## Densities of states near the Fermi level of crystals that contain germanium

This entry covers 6 crystals that contain germanium. Their densities of states near the Fermi level were calculated with LDA, using GPAW with local orbitals. Before these calculations, each structure had been relaxed with r2SCAN+rVV10. The mean atomic mass is given for reference. It follows from the formula alone.

| crystal | mean atomic mass (u) | DOS within 0.2 eV of the Fermi level (states/eV per atom) |
|---|---|---|
| Al2Ge2S5 (P-3m1) | 40 | 0.054 |
| Ga2Ge2S5 (P-3m1) | 49 | 0.113 |
| SiGe2C (P3m1) | 46 | 0.330 |
| ScGaGe2Te5 (P3m1) | 100 | 0.362 |
| Ge2SnC (P3m1) | 69 | 0.434 |
| Ge2PbC (P3m1) | 91 | 0.481 |

The highest density of states near the Fermi level here is 0.481 states/eV per atom, for Ge2PbC. The lowest is 0.054 states/eV per atom, for Al2Ge2S5. Crystals with a higher mean atomic mass mostly have a higher density of states near the Fermi level as well. The tendency has exceptions. Ga2Ge2S5 and SiGe2C do not fit the tendency. The mean atomic mass is 49 u for Ga2Ge2S5 and 46 u for SiGe2C. The density of states near the Fermi level is 0.113 states/eV per atom for Ga2Ge2S5 and 0.330 states/eV per atom for SiGe2C, so the density of states near the Fermi level of Ga2Ge2S5 is lower. The mean density of states near the Fermi level is 0.415 states/eV per atom for the 3 crystals that contain carbon. It is 0.176 states/eV per atom for the remaining ones.